Using PET-OMAD-S as implemented in UPET, we obtain the volume per atom and lattice parameter c of 9 crystals with the wurtzite structure, shown in the table.

| crystal | volume per atom (Å³) | c (Å) |
|---|---|---|
| ZnS | 19.2 | 6.21 |
| AlP | 20.5 | 6.34 |
| CdS | 24.8 | 6.72 |
| PdSe | 21.5 | 7.05 |
| NbN | 12.8 | 6.02 |
| AlSb | 29.1 | 7.14 |
| AlAs | 22.9 | 6.59 |
| AlN | 10.5 | 4.99 |
| SiC | 10.4 | 5.05 |

A larger lattice parameter c largely goes together with a larger volume per atom, though not for every pair of crystals. PdSe departs from this trend: its lattice parameter c is larger than that of CdS (7.05 Å against 6.72 Å), yet its volume per atom is smaller (21.5 Å³ against 24.8 Å³).